# Computed density of states near the Fermi level and work function across films that contain gold

What follows is a table of density of states near the Fermi level and work function for 13 films that contain gold, computed with LDA in VASP.

| crystal | crystal structure | film | DOS within 0.2 eV of the Fermi level (states/eV per atom) | work function (eV) |
|---|---|---|---|---|
| Na2Au(101) | I4/mcm | 10.9 Å | 0.309 | 3.1 |
| Zr2Au(001) | I4/mmm | 22.8 Å | 0.892 | 4.2 |
| In2Au(111) | – | 11 Å, In at the surface | 0.422 | 4.4 |
| AgAu2Sn(11-20) | P-6m2 | 8.3 Å | 0.319 | 4.6 |
| InCoCuAu(110) | F-43m | 4.3 Å | 1.133 | 4.8 |
| HfAlAu4(110) | – | 9 Å, Hf at the surface | 0.437 | 4.9 |
| InAu3(001) | Pmmn | 10.2 Å | 0.354 | 5.0 |
| AlAu2(110) | I4/mmm | 9.4 Å | 0.254 | 5.0 |
| Ag3Au(001) | C2/m | 14.7 Å | 0.269 | 5.0 |
| Au2W7(001) | – | 14 Å, Au at the surface | 0.689 | 5.4 |
| Ag2Au(001) | – | 12 Å, Au at the surface | 0.257 | 5.5 |
| Au2PtIr(11-20) | P-6m2 | 5.5 Å | 1.025 | 5.6 |
| Au3Pt2(111) | – | 12 Å, Pt at the surface | 0.514 | 6.2 |

Of all entries, Au3Pt2(111) shows the largest work function, 6.2 eV, and Na2Au(101) the smallest, 3.1 eV. Density of states near the Fermi level and work function show no clear relation here.